# Calculated formation energy, density and mean nearest-neighbour distance of crystals that contain arsenic

The calculations used LDA as implemented in CP2K. They were carried out for 6 crystals that contain arsenic. The table gives the resulting formation energy, density and mean nearest-neighbour distance. The mean atomic mass is not a result of the calculations. It follows from the formula.

```
crystal             formation energy (eV/atom)  density (g/cm³)  mean atomic mass (u)  mean nearest-neighbour distance (Å)
B3AsO6 (C2)                              -2.31            3.233                  20.3                                 1.41
YAs (rock salt)                          -1.66            5.902                  81.9                                 2.85
Al2GaAsN4 (P-42m)                        -0.74            4.561                  31.8                                 1.93
AlGaIn2As4 (Amm2)                        -0.30            5.239                  78.3                                 2.49
Ga2In4Sb3As2P (C2)                       -0.17            5.662                  95.4                                 2.52
In3SbAs2 (Cm)                            -0.16            5.761                 102.7                                 2.65
```

No crystal in the table exceeds the mean nearest-neighbour distance of YAs, which is 2.85 Å. None falls below that of B3AsO6, which is 1.41 Å. The order by mean nearest-neighbour distance and the order by density are identical for every crystal in the table.